We now look at 10 crystals of 5 elements. Their density, effective hole mass and band gap, as given below, come from PBE calculations carried out in VASP.

```
crystal,structure,density (g/cm³),hole mass (mₑ),band gap (eV)
MgZn2Cd3Hg2Te8,C2,5.785,0.12,0.48
MgZnCd3Te4Se,C222,5.090,0.20,0.87
Al4GaInAs4P2,Pmm2,3.850,0.22,1.34
Zn2BeCdTe2Se2,Cmm2,5.268,0.26,1.12
YSc2Ga2InN6,C2,6.041,0.44,1.70
MgSi2Ge2Sn3N8,P1,5.432,0.81,1.14
SrLaTlWO6,F-43m,7.332,0.99,2.27
CaHfTiPbO6,P-42_1m,7.393,1.47,1.94
LaYTaNbO8,P2,6.561,2.23,3.50
Na3Ta2AgSb2O12,R3,6.673,2.26,2.04
```

CaHfTiPbO6 has the highest density of the table, 7.393 g/cm³. At the other end is Al4GaInAs4P2, with 3.850 g/cm³. Crystals with a larger effective hole mass mostly have a higher density as well, although this is a tendency rather than a strict rule. Not every pair follows this. Although Al4GaInAs4P2 has a larger effective hole mass than MgZn2Cd3Hg2Te8 (0.22 mₑ against 0.12 mₑ), its density is lower (3.850 g/cm³ against 5.785 g/cm³). The 4 crystals that contain oxygen have a mean density of 6.990 g/cm³, while the others have a mean of 5.244 g/cm³. One known feature of PBE is that its band gaps are usually smaller than the measured values. With PBE, calculated volumes usually come out slightly above measured ones, and the densities correspondingly slightly below.